**Computed elastic constant C44 and minimum optical phonon frequency of crystals of space group R-3m that contain silicon**

Using SevenNet with SevenNet-l3i5, we calculated the elastic constant C44 and minimum optical phonon frequency of 10 crystals of space group R-3m that contain silicon. Here are the numbers.

```
crystal       C44 (GPa)  min. optical phonon at Γ (cm⁻¹)
TiNiSi4           64.74                           137.88
MgMn2Ni4Si        33.74                            89.34
Mn2ZnNi4Si        38.02                            88.21
CoIrSi4           35.53                            87.42
Mn2CdNi4Si        34.40                            84.08
CoPtSi4           28.67                            73.74
NiRuSi4            8.57                            65.25
CoPtSi2Ge2        18.26                            63.09
Co2Ni2RuSi10      31.09                            49.08
GaCu2Ag4Si         5.81                            27.31
```

Crystals with a higher minimum optical phonon frequency tend to have a higher elastic constant C44 as well, though not in every case. For MgMn2Ni4Si against CoIrSi4 it works the other way: the higher minimum optical phonon frequency belongs to MgMn2Ni4Si (89.34 cm⁻¹ against 87.42 cm⁻¹), but the elastic constant C44 of MgMn2Ni4Si is lower (33.74 GPa against 35.53 GPa).